## The degree of spin polarisation near the Fermi level and maximum atomic spin moment of crystals of space group P6_3/mmc

The calculations cover 7 crystals of space group P6_3/mmc. They were run with LDA in SIESTA 5.4.2. The table collects the resulting degree of spin polarisation near the Fermi level and maximum atomic spin moment. The atomic positions and cells had already been relaxed with PBE. Mean atomic mass needs no calculation of the crystal. The formula fixes it.

```
crystal  degree of spin polarisation (%)  max. spin moment of an atom (μB)  mean atomic mass (u)
VPbS3                                 62                               0.4                  70.9
Co3Mo                                  0                               0.2                  68.2
Co                                    64                               1.6                  58.9
BaVS3                                 81                               0.8                  56.9
SrVS3                                 79                               0.7                  46.9
MnAlNi                                39                               2.9                  46.9
CrSi                                  37                               1.9                  40.0
```

The maximum atomic spin moment does not follow the degree of spin polarisation near the Fermi level in any clear way. Neither rises nor falls with the other. The mean degree of spin polarisation near the Fermi level is 74 % for the 3 crystals that contain sulfur. It is 35 % for the others. The highest degree of spin polarisation near the Fermi level in the table is that of BaVS3. The lowest is that of Co3Mo.